### Band gap and formation energy of crystals of space group Pbam that contain oxygen

GPAW calculations with PBEsol gave the band gap and formation energy of the 9 crystals of space group Pbam that contain oxygen set out in the table. Unlike the other columns, the mean atomic mass is not a computed quantity but follows from the formula.

| crystal | mean atomic mass (u) | band gap (eV) | formation energy (eV/atom) |
|---|---|---|---|
| Ta2O5 | 63 | 2.923 | −2.75 |
| Nb2O5 | 38 | 2.502 | −2.67 |
| Cd2SiO4 | 45 | 1.025 | −1.71 |
| Zn2SnO4 | 45 | 1.277 | −1.56 |
| Sr2Mn2O5 | 41 | 0.000 | −2.27 |
| Ge2SnO4 | 47 | 1.393 | −1.38 |
| Mg2SiO4 | 20 | 4.588 | −2.74 |
| BaTa2O6 | 66 | 2.858 | −3.04 |
| Zn2SiO4 | 32 | 2.314 | −1.93 |

- Formation energy and band gap broadly run against each other here: a higher formation energy usually comes with a smaller band gap.
- Compare Ge2SnO4 and Sr2Mn2O5. Although Ge2SnO4 has the higher formation energy (−1.38 eV/atom, with −2.27 eV/atom for Sr2Mn2O5), its band gap is larger, at 1.393 eV against 0.000 eV.
- The same happens with Mg2SiO4 and BaTa2O6. With −2.74 eV/atom for Mg2SiO4 against −3.04 eV/atom for BaTa2O6, Mg2SiO4 has the higher formation energy, and still its band gap (4.588 eV) is larger than that of BaTa2O6 (2.858 eV).